We calculated the surface energy and mean nearest-neighbour distance of 9 films with (100) faces with MACE-MPA-0+D3(BJ). The calculations were run in MACE 0.3.16, and the results are collected in the table below.

```
crystal          crystal structure    film  surface energy (J/m²)  mean nearest-neighbour distance (Å)
GaInP2(100)                 Pmn2_1   4.0 Å                   0.72                                 2.35
K4IrO4(100)                   I4/m  11.7 Å                   0.68                                 2.25
SnO2(100)                   rutile   9.7 Å                   1.48                                 2.05
HfO2(100)                   Pca2_1  10.4 Å                   1.51                                 2.01
ZnSnO3(100)                   C2/m  19.0 Å                   0.95                                 1.97
ScGaO3(100)                   C2/m   6.3 Å                   0.78                                 1.90
MgGeN2(100)                 Pna2_1  11.0 Å                   2.10                                 1.88
AlIn2Cu3O6(100)               C2/m   7.1 Å                   1.92                                 1.87
P3N5(100)                     Imm2   3.9 Å                   2.39                                 1.60
```

Broadly, the mean nearest-neighbour distance moves against the surface energy: a higher surface energy mostly goes with a smaller mean nearest-neighbour distance. One exception is SnO2(100). Its surface energy is higher than that of ScGaO3(100) (1.48 J/m² against 0.78 J/m²), yet its mean nearest-neighbour distance is larger (2.05 Å against 1.90 Å). The mean nearest-neighbour distance ranges from 1.60 Å for P3N5(100) to 2.35 Å for GaInP2(100).